### Calculation record: density, formation energy and mean nearest-neighbour distance of crystals of space group R3m

Calculations with PBEsol in Quantum ESPRESSO gave the density, formation energy and mean nearest-neighbour distance of 17 crystals of space group R3m, which the table reports. The mean atomic mass follows from the chemical formula and is not a result of the calculations.

| crystal | density (g/cm³) | mean atomic mass (u) | formation energy (eV/atom) | mean nearest-neighbour distance (Å) |
|---|---|---|---|---|
| Rb2K2ZnP2 | 2.55 | 53.78 | -0.363 | 2.8497 |
| Sc2O3 | 3.80 | 27.58 | -3.514 | 2.0400 |
| Si3GeC4 | 3.91 | 25.62 | 0.575 | 1.8314 |
| MgZnTeSe | 4.52 | 74.06 | -0.778 | 2.5242 |
| GaIn3P4 | 4.64 | 67.26 | -0.227 | 2.4714 |
| AlGa2In2As5 | 5.14 | 77.07 | -0.262 | 2.4867 |
| Ga2SbAs | 5.45 | 84.03 | -0.185 | 2.5032 |
| Zn6CdO7 | 5.93 | 44.05 | -1.377 | 1.9754 |
| Cd4HgSe4S | 5.99 | 99.82 | -0.490 | 2.6060 |
| Al2NiAg | 6.31 | 55.13 | -0.072 | 2.5634 |
| Zn3HgTe4 | 6.37 | 113.39 | -0.305 | 2.6492 |
| Zr2Ti2CN3 | 6.41 | 41.53 | -1.680 | 2.1805 |
| AlTlSeS | 6.53 | 85.60 | -0.740 | 2.6676 |
| TiMoCN | 7.21 | 42.46 | -0.870 | 2.1082 |
| GaTlSeS | 7.22 | 96.28 | -0.457 | 2.6781 |
| Ti4WC2N3 | 7.61 | 44.14 | -1.286 | 2.1157 |
| Li4InAu2Sn | 8.20 | 81.90 | -0.524 | 2.7765 |

The mean atomic mass and the mean nearest-neighbour distance tend to rise together: where the mean atomic mass is higher, the mean nearest-neighbour distance is mostly larger as well. Compared with Rb2K2ZnP2, Ga2SbAs has a higher mean atomic mass (84.03 u against 53.78 u) but a mean nearest-neighbour distance that is smaller (2.5032 Å against 2.8497 Å). This pair runs against the tendency. Likewise, Cd4HgSe4S has a higher mean atomic mass than Li4InAu2Sn (99.82 u against 81.90 u) and still shows a smaller mean nearest-neighbour distance (2.6060 Å against 2.7765 Å). In the table, the mean nearest-neighbour distance of Rb2K2ZnP2 (2.8497 Å) is the largest, and that of Si3GeC4 (1.8314 Å) the smallest.